**Computed electron affinity, ionisation energy and minimum direct gap for films with (100) faces**

Below are 7 films with (100) faces. The columns give their electron affinity, ionisation energy and minimum direct gap. These values come from PBE calculations in VASP. Before these calculations, the structures had been relaxed with PBEsol.

| crystal | crystal structure | film | electron affinity (eV) | ionisation energy (eV) | minimum direct gap (eV) |
|---|---|---|---|---|---|
| Ga2O3(100) | C2/m | 17.9 Å | 4.77 | 7.0 | 2.3 |
| Sc2GeS4(100) | I-4m2 | 7.8 Å | 3.99 | 4.6 | 1.1 |
| In3As2P(100) | Imm2 | 8.5 Å | 3.96 | 5.0 | 1.0 |
| LiAgSe(100) | P2_1 | 12.3 Å | 3.58 | 4.9 | 1.4 |
| SiGe5(100) | Imm2 | 6.0 Å, H-capped | 3.25 | 4.6 | 1.5 |
| Hf2N2O(100) | C2/m | 17.8 Å | 2.81 | 4.8 | 2.1 |
| BaCu2S2(100) | I4/mmm | 3.9 Å | 1.89 | 2.2 | 0.3 |

Ga2O3(100) has the largest electron affinity in the table, at 4.77 eV. BaCu2S2(100) has the smallest, at 1.89 eV. The ionisation energy mostly grows with the electron affinity. A few crystals may break this pattern. Compare Sc2GeS4(100) with LiAgSe(100). The electron affinity is larger for Sc2GeS4(100), at 3.99 eV against 3.58 eV. The ionisation energy of Sc2GeS4(100), 4.6 eV, is nevertheless lower than that of LiAgSe(100), 4.9 eV.